**Formation energy and maximum zone-centre phonon frequency without LO shift across crystals of space group R3m that contain nitrogen**

Here are formation energy and maximum zone-centre phonon frequency without LO shift for 8 crystals of space group R3m that contain nitrogen. None of these are measured. They were calculated with PET-OMAD-S in UPET.

| crystal | formation energy (eV/atom) | max. phonon at Γ, no LO shift (cm⁻¹) |
|---|---|---|
| MgSiN2 | -0.95 | 1028.9 |
| TiMoN2 | -0.91 | 821.8 |
| ScInN2 | -0.87 | 584.4 |
| ZrMoCN | -0.85 | 631.8 |
| Al2GaAs2N5 | -0.27 | 771.2 |
| Ga4In3As5N2 | -0.06 | 572.2 |
| Ga3In2As4N | -0.06 | 569.7 |
| B3Sb2N5 | -0.02 | 1142.3 |

In this table, formation energy and maximum zone-centre phonon frequency without LO shift show no clear relation. Split the table in two. The 3 crystals that contain gallium have a mean formation energy of -0.13 eV/atom. The rest have a mean of -0.72 eV/atom.